**Results for crystals that contain boron: elastic constant C11, elastic constant C44 and volume per atom**

In the table, calculated values of the elastic constant C11, elastic constant C44 and volume per atom are given for 14 crystals that contain boron. The calculations were performed with UPET at the PET-MAD-S 1.6 level.

| crystal | structure | C11 (GPa) | C44 (GPa) | volume per atom (Å³) |
|---|---|---|---|---|
| Nb2BP | P6_3/mmc | 321 | 177.97 | 14.17 |
| GaBAsN | R3m | 304 | 71.32 | 12.69 |
| B3SbAsP | P3m1 | 290 | 97.64 | 14.40 |
| Sc3BN4 | I4/mmm | 282 | 134.71 | 10.50 |
| In5BN6 | P31m | 262 | 67.68 | 13.39 |
| AlInB2N4 | R3m | 233 | 75.31 | 9.27 |
| InB2P3 | R3 | 197 | 53.66 | 16.02 |
| InBSbN | R3m | 178 | 12.14 | 17.36 |
| Al3B2As3P2 | R3m | 167 | 53.14 | 18.19 |
| InB3Sb4 | P-43m | 125 | 52.80 | 21.91 |
| In4B3P7 | R3m | 122 | 36.74 | 19.31 |
| Ga4BSb3As2 | R3m | 117 | 35.48 | 24.19 |
| TaZn2BAs4 | I-4 | 100 | 36.94 | 20.66 |
| ScZn3B | Pm-3m | 98 | 8.81 | 14.50 |

Of all entries, Nb2BP has the highest elastic constant C11 and ScZn3B the lowest, with 321 GPa and 98 GPa respectively. A tendency is observed for the elastic constant C44 to be higher where the elastic constant C11 is higher. A departure from this tendency is seen for InBSbN and TaZn2BAs4. Although the elastic constant C11 of InBSbN (178 GPa) is higher than that of TaZn2BAs4 (100 GPa), its elastic constant C44 is lower, at 12.14 GPa against 36.94 GPa.